The following table covers 9 crystals of space group R3m. The volume per atom and formation energy given there were calculated in VASP with r2SCAN.

| crystal | volume per atom (Å³) | formation energy (eV/atom) |
|---|---|---|
| Ta2Co9Mo | 11.50 | 0.00 |
| CaTiO3 | 11.59 | -3.43 |
| Zr3HfCN3 | 12.19 | -1.79 |
| Co2NiRu2Si10 | 13.50 | -0.36 |
| BaScNbSnO6 | 13.99 | -2.96 |
| Ni2SeS | 14.67 | -0.40 |
| LaSbO3 | 20.59 | -2.60 |
| ZnCuSe2 | 21.43 | -0.49 |
| MnAlSbS | 25.81 | -0.62 |

Of the crystals in the table, MnAlSbS has the largest volume per atom, at 25.81 Å³, and Ta2Co9Mo has the smallest volume per atom, at 11.50 Å³. I see no clear relation between the formation energy and the volume per atom in this table. It is worth keeping in mind that not all of these crystals are necessarily possible to make. Calculations like these cannot tell, and some exist only on paper.